# Computed electron affinity and minimum direct gap for films that contain oxygen

Listed below are electron affinity and minimum direct gap of 8 films that contain oxygen. Every value was calculated with HSE06@PBE using GPAW 26.7.0. All structures come from an earlier relaxation with PBEsol, a different method.

| crystal | crystal structure | film | electron affinity (eV) | minimum direct gap (eV) |
|---|---|---|---|---|
| La2SO2(11-20) | P-3m1 | 8.0 Å | 1.125 | 3.966 |
| LaYO3(010) | C2/m | 3.8 Å | 1.193 | 4.332 |
| LaSO(110) | Cmce | 5.4 Å | 1.382 | 3.253 |
| MgPbO2(100) | P4/nmm | 6.0 Å | 2.859 | 2.650 |
| TaAlO4(010) | Pbcn | 11.3 Å | 2.988 | 5.428 |
| YTaO4(010) | P2_1/c | 9.9 Å | 3.090 | 5.501 |
| MgZnCdO3(100) | Imm2 | 10.0 Å | 4.439 | 2.277 |
| HfGeO4(100) | Cmmm | 6.5 Å | 5.945 | 3.406 |

At the top of the range, HfGeO4(100) reaches an electron affinity of 5.945 eV. At the bottom stands La2SO2(11-20) with 1.125 eV. No clear link between the minimum direct gap and the electron affinity can be seen here. On average, the electron affinity is 1.233 eV for the 3 crystals that contain lanthanum and 3.864 eV for the others.